Crystals of space group P6/mmm: Drude plasma energy, elastic constant C33, bulk modulus and elastic constant C13

This section reports the Drude plasma energy, elastic constant C33, bulk modulus and elastic constant C13 of 6 crystals of space group P6/mmm. The values were computed at the PBE level using GPAW 26.7.0.

```
crystal  Drude plasma energy (eV)  C33 (GPa)  bulk modulus (GPa)  C13 (GPa)
YGa2                         4.80         83               72.24      42.93
NbB2                         8.43        439              289.33     186.02
HfB2                         4.71        450              253.33     126.83
TaB2                         9.01        456              304.80     200.75
TiB2                         3.64        457              254.83     103.03
VB2                          5.97        477              284.02     127.99
```

The Drude plasma energy ranges from 3.64 eV for TiB2 to 9.01 eV for TaB2. The table shows a tendency for the Drude plasma energy to grow as the elastic constant C13 grows. The tendency does not hold for HfB2 and YGa2. Of the two, HfB2 has the higher elastic constant C13, at 126.83 GPa compared with 42.93 GPa. Its Drude plasma energy, however, is lower: 4.71 eV compared with 4.80 eV.